The following values of the distance to the site's neighbours and maximum gap near the Fermi level refer to 9 bismuth-doped crystals and were obtained from PBEsol calculations performed with VASP.

| crystal | crystal structure | defect | mean distance to neighbours (Å) | max. gap near the Fermi level (eV) |
|---|---|---|---|---|
| Mg2ZnO3 | P-3m1 | Bi-doped, cell of 24 atoms | 2.34 | 2.147 |
| K2BaMgP2O8 | P-3m1 | Bi-doped, cell of 42 atoms | 1.98 | 3.272 |
| Zn2TeS | R3m | Bi-doped, cell of 28 atoms | 2.60 | 0.228 |
| Cd3HgSeS3 | R3m | Bi-doped, cell of 32 atoms | 2.74 | 0.667 |
| RbGaSbH | P3m1 | Bi-doped, cell of 36 atoms | 2.75 | 0.577 |
| WO3 | P-42_1m | Bi-doped, cell of 32 atoms | 2.04 | 1.339 |
| SiGe | zinc blende | Bi-doped, cell of 32 atoms | 2.70 | 0.304 |
| SiC | zinc blende | Bi-doped, cell of 32 atoms | 2.16 | 1.310 |
| Si3GeSn | Cm | Bi-doped, cell of 30 atoms | 2.69 | 0.312 |

For most pairs of crystals in the table, the one with the larger maximum gap near the Fermi level has the smaller distance to the site's neighbours. One departure from this pattern concerns Bi-doped Cd3HgSeS3 and Bi-doped Zn2TeS. The maximum gap near the Fermi level of Bi-doped Cd3HgSeS3 is larger (0.667 eV against 0.228 eV), while its distance to the site's neighbours is larger (2.74 Å against 2.60 Å).

A mean distance to the site's neighbours of 2.12 Å is found for the 3 entries that contain oxygen, compared with 2.61 Å for the rest of the table. The distance to the site's neighbours ranges from 1.98 Å for Bi-doped K2BaMgP2O8 to 2.75 Å for Bi-doped RbGaSbH.